## Crystals of two elements: calculated maximum zone-centre phonon frequency without LO shift and mean nearest-neighbour distance

I ran PET-OMat-S calculations in UPET 0.3.1 for 11 crystals of two elements, and the table gives the maximum zone-centre phonon frequency without LO shift and mean nearest-neighbour distance that came out of them.

```
crystal,structure,"max. phonon at Γ, no LO shift (cm⁻¹)",mean nearest-neighbour distance (Å)
SrS,rock salt,172,3.03
LuTe,rock salt,142,3.02
CdAu3,Fm-3m,121,2.89
Ti3Ga,P6_3/mmc,270,2.80
NbGe3,I4/mmm,175,2.76
LaSi2,P6/mmm,380,2.67
AlCu,P4/mmm,256,2.62
Ni2Ag3,C2/m,236,2.57
Ni2Ag3,P-3m1,227,2.56
Si3Sn2,R-3m,454,2.52
Fe3Ni2,C2/m,284,2.43
```

I find the highest maximum zone-centre phonon frequency without LO shift for Si3Sn2, 454 cm⁻¹, and the lowest for CdAu3, 121 cm⁻¹. As a tendency, the maximum zone-centre phonon frequency without LO shift falls as the mean nearest-neighbour distance rises in this table. The tendency does not hold for Ti3Ga and Ni2Ag3 (P-3m1). The mean nearest-neighbour distance of Ti3Ga is 2.80 Å and that of Ni2Ag3 (P-3m1) is 2.56 Å, but the maximum zone-centre phonon frequency without LO shift of Ti3Ga, 270 cm⁻¹, is higher than the 227 cm⁻¹ of Ni2Ag3 (P-3m1).